### Density of states near the Fermi level, change in volume per atom and distance to the site's neighbours of point defects in crystals that contain antimony

The density of states near the Fermi level, change in volume per atom and distance to the site's neighbours given below for 10 point defects in crystals that contain antimony come from calculations with PBEsol in VASP 6.6.1.

```
crystal    crystal structure                      defect  DOS within 0.4 eV of the Fermi level (states/eV per atom)  change in volume (%)  mean distance to neighbours (Å)
SrCuSb              P6_3/mmc                    12.5% Lu                                                       0.36                 -2.90                            3.257
Sb                      R-3m  Cd-doped, cell of 32 atoms                                                       0.32                 -0.83                            3.059
LaAgSb2               P4/nmm                    6.25% Bi                                                       0.29                  0.38                            2.920
Au3Sn2Sb4              P-3m1                      25% Ga                                                       0.38                 -4.31                            2.807
PdSb               NiAs type  Cd-doped, cell of 32 atoms                                                       0.46                 -0.49                            2.793
In3Bi2Sb                P3m1                    16.7% Ge                                                       0.19                 -1.75                            2.775
AuSb2                   Pa-3  Pd-doped, cell of 24 atoms                                                       0.41                 -1.22                            2.686
MnPtSb          half-Heusler  As-doped, cell of 24 atoms                                                       0.30                 -1.35                            2.571
Cr3NiSb4               P-3m1                    6.25% As                                                       0.69                 -1.69                            2.512
MnNiSb          half-Heusler                    12.5% Ge                                                       0.30                 -2.01                            2.447
```

Across this set, knowing the distance to the site's neighbours of a crystal says little about its change in volume per atom. Of all the crystals listed, LaAgSb2 with 6.25% Bi has the largest change in volume per atom (0.38 %) and Au3Sn2Sb4 with 25% Ga the smallest (-4.31 %).